In this exercise we work with 8 crystals of space group R-3m, whose minimum direct gaps were computed at the PBE level in FLEUR. Before these calculations, all structures were relaxed with a different method, PBEsol. The mean atomic mass is not a calculated result: it follows directly from the formula.

| crystal | minimum direct gap (eV) | mean atomic mass (u) |
|---|---|---|
| Pb2TeSe | 0.479 | 155 |
| InTlS2 | 1.116 | 96 |
| Sr2SO | 2.822 | 56 |
| Zr3HfO8 | 3.776 | 48 |
| Ga3InCd2O8 | 1.498 | 48 |
| Y2Sc2AlN5 | 1.151 | 36 |
| CaZnO2 | 3.188 | 34 |
| Al4GaN5 | 4.128 | 25 |

If the rows are compared pairwise, the one with the higher mean atomic mass usually has the smaller minimum direct gap. Compare Sr2SO with Y2Sc2AlN5. With 56 u against 36 u, Sr2SO has the higher mean atomic mass, and still its minimum direct gap is larger: 2.822 eV against 1.151 eV. Reading down the column, Al4GaN5 has the largest minimum direct gap, 4.128 eV, and Pb2TeSe the smallest, 0.479 eV.